Results for crystals that contain tungsten: band gaps

The band gaps in this table rest on calculations with LDA in Quantum ESPRESSO 7.5 and cover 8 crystals that contain tungsten. Before these calculations, a relaxation with r2SCAN+D3(BJ) fixed the crystal structures. The calculations do not produce the mean atomic mass. The formula alone determines it.

\begin{tabular}{lrr}
\hline
crystal & mean atomic mass (u) & band gap (eV) \\
\hline
W3MoTe6Se2 (Pm) & 130.92 & 0.0 \\
TiWTe2Se2 (P-6m2) & 107.47 & 0.0 \\
WMoTeSe3 (P3m1) & 107.38 & 0.4 \\
W2TeSeS2 (P3m1) & 106.40 & 0.7 \\
WSeS (P6\_3mc) & 98.29 & 0.9 \\
WMoSe2S2 (Cm) & 83.64 & 0.9 \\
WMoSe2S2 (P3m1) & 83.64 & 0.8 \\
WMoSe2S2 (P-6m2) & 83.64 & 0.5 \\
\hline
\end{tabular}

- Among the crystals that contain sulfur, 5 in number, the band gap averages 0.8 eV. Among the rest it averages 0.1 eV.
- The band gap and the mean atomic mass mostly run in opposite directions: a larger band gap usually comes with a lower mean atomic mass.
- WSeS runs against this trend. Its band gap is larger than that of WMoSe2S2 (P-6m2) (0.9 eV against 0.5 eV), yet its mean atomic mass is higher (98.29 u against 83.64 u).

The calculations leave open whether all of these crystals can be made, and some of them exist only on paper.